## Films with (100) faces: mean nearest-neighbour distance and electron affinity

The table below lists the mean nearest-neighbour distance and electron affinity of 14 films with (100) faces, calculated with PBE in VASP.

```
crystal,crystal structure,film,mean nearest-neighbour distance (Å),electron affinity (eV)
MgPbO2(100),P4/nmm,8.0 Å,2.0734,4.000
Al6Sb2AsP3(100),C2,6.1 Å,2.4222,4.910
Mg3Zn2O5(100),C2/m,8.7 Å,1.9997,4.045
Zn5TeSe2S2(100),I-4m2,6.1 Å,2.3997,3.737
Mg5CdO6(100),C2/m,13.9 Å,2.0947,3.355
GaAlN2(100),Pca2_1,8.2 Å,1.8485,3.619
Ga5Sb4As(100),Imm2,8.7 Å,2.5997,3.986
LiC(100),Immm,10.9 Å,1.7180,2.768
Cu3I2Br(100),Imm2,8.5 Å,2.4851,3.270
YScN2(100),P4/nmm,10.1 Å,2.1968,2.431
Al2GaAs2P(100),I-4m2,6.0 Å,2.4202,4.969
Cs2PdI2F4(100),C2/m,8.8 Å,2.3905,4.925
GaInN2(100),Pmn2_1,8.5 Å,1.9770,4.710
ZrSO(100),P4/nmm,9.0 Å,2.3035,4.350
```

The mean nearest-neighbour distance ranges from 1.7180 Å for LiC(100) to 2.5997 Å for Ga5Sb4As(100). No clear trend links the mean nearest-neighbour distance to the electron affinity in these results. Although the mean nearest-neighbour distance of Zn5TeSe2S2(100) (2.3997 Å) is almost equal to that of Al2GaAs2P(100) (2.4202 Å), their electron affinities differ clearly, at 3.737 eV and 4.969 eV.